**Volume per atom, band gap and density across a set of crystals of space group R-3m**

Here we look at 10 crystals of space group R-3m. For each one, the table gives the volume per atom, band gap and density, calculated with TPSS using VASP.

| crystal | volume per atom (Å³) | band gap (eV) | density (g/cm³) |
|---|---|---|---|
| Mg6Sb3As | 27.925 | 0.28 | 3.5 |
| KYO2 | 16.264 | 4.23 | 4.1 |
| KLaO2 | 18.857 | 4.04 | 4.6 |
| YAlN2 | 11.516 | 0.67 | 5.2 |
| YGaN2 | 12.098 | 1.53 | 6.4 |
| YInN2 | 13.725 | 1.53 | 7.0 |
| In2Ni3Se2 | 16.968 | 0.00 | 7.9 |
| CeHf | 24.220 | 0.00 | 10.9 |
| AgPt | 15.951 | 0.00 | 15.8 |
| AuPt | 16.303 | 0.00 | 20.0 |

Comparing any two crystals in the table, the one with the larger band gap will usually have the lower density. This is a general pattern rather than a rule without exceptions. We can see an exception when we compare YGaN2 with Mg6Sb3As. YGaN2 has the larger band gap (1.53 eV against 0.28 eV), and yet its density of 6.4 g/cm³ is higher than the 3.5 g/cm³ of Mg6Sb3As.